Listed here are the bulk modulus, formation energy and Young's modulus of 17 crystals that contain carbon, each value calculated with MACE-MPA-0 in MACE.

\begin{tabular}{lrrrr}
\hline
crystal & structure & bulk modulus (GPa) & formation energy (eV/atom) & Young's modulus (GPa) \\
\hline
Ge3Pb4C & Amm2 & 43 & 0.595 & 42.0 \\
Si5Ge2C3 & R3m & 103 & 0.378 & 110.2 \\
Ni2BC & Pmma & 262 & 0.249 & 139.1 \\
ZrFeBC & P4mm & 194 & -0.364 & 140.2 \\
TaNb3C3 & R3m & 281 & -0.548 & 203.8 \\
TiCrC & P3m1 & 193 & -0.393 & 222.4 \\
Hf4CS2N & P312 & 171 & -1.478 & 252.1 \\
HfTiSi8C10 & Cm & 189 & -0.136 & 252.8 \\
Ta2NbVC2 & P3m1 & 260 & -0.562 & 290.4 \\
Ta3RuC2 & P6\_3/mmc & 253 & -0.499 & 320.8 \\
Ti4V4CN7 & Amm2 & 264 & -1.338 & 358.2 \\
Zr4CN3 & Pmmm & 251 & -1.579 & 389.5 \\
HfTiC2 & P4/mmm & 245 & -0.890 & 454.7 \\
HfTiTa4Nb4C10 & P2/m & 336 & -0.680 & 501.7 \\
TiTa2VC4 & P2/m & 320 & -0.692 & 508.6 \\
ZrTa3WC5 & Cm & 367 & -0.575 & 514.0 \\
ZrTa4C5 & Immm & 360 & -0.715 & 543.7 \\
\hline
\end{tabular}

The bulk modulus ranges from 43 GPa for Ge3Pb4C to 367 GPa for ZrTa3WC5. Where the bulk modulus is higher, the Young's modulus tends to be higher too.

I note TaNb3C3 and HfTiC2 as one departure from the rule. The bulk modulus of TaNb3C3 (281 GPa) is higher than that of HfTiC2 (245 GPa), and still its Young's modulus, 203.8 GPa, is lower than 454.7 GPa. Compared with HfTiSi8C10, Ni2BC is also out of line. Its bulk modulus is higher (262 GPa against 189 GPa), whereas its Young's modulus is lower (139.1 GPa against 252.8 GPa).